Calculations with r2SCAN in VASP give the maximum atomic spin moments of the 11 crystals of space group Imma that contain fluorine listed below. Before these calculations, all structures were relaxed with a different method, PBE+U. Mean atomic masses are given by the formula of each crystal and are not results of the calculations.

| crystal | mean atomic mass (u) | max. spin moment of an atom (μB) |
|---|---|---|
| MnInAg2F7 | 47.1 | 4.6 |
| CsMgFeF6 | 36.3 | 4.3 |
| CsFeNiF6 | 40.2 | 4.3 |
| Zn2FeAgF7 | 38.9 | 3.7 |
| CrInAg2F7 | 46.9 | 3.6 |
| RbCdCoF6 | 41.2 | 3.2 |
| AlTl2CoF7 | 57.1 | 2.8 |
| InCoAg2F7 | 47.5 | 2.8 |
| CsVCdF6 | 45.6 | 1.9 |
| RbAlNiF6 | 31.7 | 1.8 |
| CsLiVF6 | 33.9 | 1.0 |

The largest maximum atomic spin moment belongs to MnInAg2F7 (4.6 μB), the smallest maximum atomic spin moment to CsLiVF6 (1.0 μB). Sorting by maximum atomic spin moment leaves the mean atomic mass without a recognisable pattern. For the maximum atomic spin moment, the mean is 4.1 μB over the 3 crystals that contain iron and 2.7 μB over all others.